Results for films with (001) faces: mean nearest-neighbour distance and surface energy

Using SevenNet at the SevenNet-0 level, I obtained the mean nearest-neighbour distance and surface energy of 10 films with (001) faces, as listed below.

| crystal | crystal structure | film | mean nearest-neighbour distance (Å) | surface energy (J/m²) |
|---|---|---|---|---|
| HfPdSi(001) | Pnma | 11.3 Å | 2.5554 | 1.9 |
| HfNi(001) | Cmcm | 4.1 Å | 2.5609 | 1.9 |
| HfO2(001) | rutile | 11.3 Å | 2.0180 | 1.8 |
| Mg2MnB6(001) | C2/m | 18.4 Å | 1.8951 | 1.6 |
| VO2(001) | P4_2/mnm | 4.3 Å | 1.8070 | 1.4 |
| Al4SiO8(001) | C2/m | 7.4 Å | 1.7881 | 1.4 |
| W2MoSi6(001) | Fmmm | 6.8 Å | 2.5487 | 1.4 |
| NiRuSiGe(001) | P2_1 | 9.3 Å | 2.3786 | 1.1 |
| TiO2(001) | I4_1/amd | 4.9 Å | 1.9440 | 1.0 |
| FeTe2(001) | Pnnm | 3.8 Å | 2.5810 | 0.5 |

In this table I find no clear relation between the surface energy and the mean nearest-neighbour distance. Of the crystals in the table, 3 contain hafnium. Their mean surface energy is 1.9 J/m², against 1.2 J/m² for the remaining ones.